# Films with (0001) faces: maximum atomic spin moment, work function and density of states near the Fermi level

So what's in the table: 8 films with (0001) faces, with maximum atomic spin moment, work function and density of states near the Fermi level for each, worked out using LDA in GPAW. The geometries come from an earlier relaxation with PBE.

| crystal | crystal structure | film | max. spin moment of an atom (μB) | work function (eV) | DOS within 0.2 eV of the Fermi level (states/eV per atom) |
|---|---|---|---|---|---|
| CoCuAu(0001) | – | 13 Å, Au at the surface | 1.62 | 4.97 | 1.0 |
| FeCo2(0001) | – | 12 Å, Co at the surface | 2.35 | 5.31 | 1.4 |
| CoCu2(0001) | – | 13 Å, Cu at the surface | 1.53 | 4.79 | 1.0 |
| FeCoPd(0001) | – | 12 Å, Pd at the surface | 2.60 | 5.26 | 0.9 |
| FeCoPt(0001) | – | 12 Å, Pt at the surface | 2.62 | 5.48 | 0.9 |
| MgCoCu(0001) | – | 13 Å, Mg at the surface | 1.30 | 4.38 | 0.9 |
| CoCuAg(0001) | – | 13 Å, Ag at the surface | 1.62 | 5.30 | 0.9 |
| Co(0001) | P6_3/mmc | 14.1 Å | 1.71 | 5.33 | 0.9 |

In most cases, a crystal with a larger work function also has a larger maximum atomic spin moment. One exception is Co(0001) against FeCoPd(0001): Co(0001) has the larger work function (5.33 eV versus 5.26 eV), but its maximum atomic spin moment is smaller, 1.71 μB versus 2.60 μB. If you split off the 3 crystals that contain iron, their average maximum atomic spin moment is 2.52 μB, compared with 1.56 μB for the others. The range of maximum atomic spin moment runs from 1.30 μB for MgCoCu(0001) up to 2.62 μB for FeCoPt(0001). If you only looked at work function, you'd call FeCo2(0001) (5.31 eV) and Co(0001) (5.33 eV) alike. Their maximum atomic spin moment of 2.35 μB and 1.71 μB says otherwise.